Formation energy, density and band gap in crystals that contain potassium

The table lists the formation energy, density and band gap of 7 crystals that contain potassium, calculated with r2SCAN+rVV10 in the unnamed plane-wave code. The mean atomic mass is not a calculated result. It follows from the chemical formula.

| crystal | structure | formation energy (eV/atom) | density (g/cm³) | mean atomic mass (u) | band gap (eV) |
|---|---|---|---|---|---|
| K2Ge2Pb2O7 | P-3 | −1.7990 | 5.57 | 57.68 | 3.4 |
| K2NiCl4 | P4/mmm | −1.6719 | 2.41 | 39.81 | 0.9 |
| K2PdCl4 | P4/mmm | −1.6598 | 2.76 | 46.63 | 1.6 |
| K2CuCl4 | P4/mmm | −1.6544 | 2.39 | 40.51 | 0.8 |
| K2PtCl4 | P4/mmm | −1.6140 | 3.52 | 59.30 | 2.1 |
| K2SnPbCl6 | P4/mmm | −1.6100 | 2.99 | 61.68 | 1.4 |
| K2PtC2 | P-3m1 | −0.1693 | 4.25 | 59.46 | 1.0 |

The largest band gap belongs to K2Ge2Pb2O7 with 3.4 eV, the smallest band gap to K2CuCl4 with 0.8 eV. Crystals with higher densities mostly have larger band gaps as well. The trend does not always hold. K2PtC2 has a higher density than K2PdCl4 (4.25 g/cm³ against 2.76 g/cm³), yet its band gap is smaller: 1.0 eV compared with 1.6 eV. The values K2NiCl4 0.9 eV, K2PdCl4 1.6 eV, K2PtCl4 2.1 eV show the band gap rising at each step down the group.